### Films with (010) faces: calculated surface energy, mean nearest-neighbour distance, minimum direct gap and electron affinity

For 10 films with (010) faces we collect here the surface energy, mean nearest-neighbour distance, minimum direct gap and electron affinity, obtained from calculations with WC in SIESTA 5.4.2.

| crystal | crystal structure | film | surface energy (J/m²) | mean nearest-neighbour distance (Å) | minimum direct gap (eV) | electron affinity (eV) |
|---|---|---|---|---|---|---|
| SnSiO4(010) | Cmmm | 12.9 Å | 1.3 | 1.86 | 1.23 | 6.223 |
| Ta3N5(010) | Cmcm | 10.2 Å | 1.6 | 1.95 | 1.30 | 4.719 |
| ZnCu2GeSe2S2(010) | Pmn2_1 | 13.2 Å | 0.2 | 2.29 | 0.66 | 4.442 |
| Al3As2P(010) | Imm2 | 11.9 Å | 0.9 | 2.40 | 1.50 | 4.273 |
| Sn2Sb2Se5(010) | Cm | 11.8 Å | 0.2 | 2.71 | 0.67 | 3.981 |
| LiAg2Br3(010) | Cmmm | 8.4 Å | 0.2 | 2.77 | 2.84 | 3.902 |
| Cd4PbS5(010) | C2/m | 3.9 Å | 0.5 | 2.50 | 1.86 | 3.534 |
| PbCO3(010) | Pnma | 5.2 Å | 0.5 | 1.53 | 3.76 | 2.709 |
| KNa2Cl3(010) | Immm | 11.8 Å | 0.2 | 2.86 | 5.20 | 0.969 |
| YScO3(010) | P2_1/m | 5.6 Å | 1.5 | 2.06 | 3.63 | 0.801 |

A useful split is between the 3 crystals that contain oxygen and the others. The mean surface energy is 1.1 J/m² for the former and 0.5 J/m² for the latter. Crystals with a higher surface energy mostly show a smaller mean nearest-neighbour distance, even if a few do not follow this pattern. A counterexample is provided by YScO3(010) and PbCO3(010). With a surface energy of 1.5 J/m², YScO3(010) lies above PbCO3(010) at 0.5 J/m², but its mean nearest-neighbour distance, at 2.06 Å, is larger than the 1.53 Å found for PbCO3(010). Likewise, Cd4PbS5(010) and ZnCu2GeSe2S2(010) do not follow the general pattern: the surface energy is higher for Cd4PbS5(010) (0.5 J/m²) than for ZnCu2GeSe2S2(010) (0.2 J/m²), while the mean nearest-neighbour distance is larger for Cd4PbS5(010) (2.50 Å) than for ZnCu2GeSe2S2(010) (2.29 Å).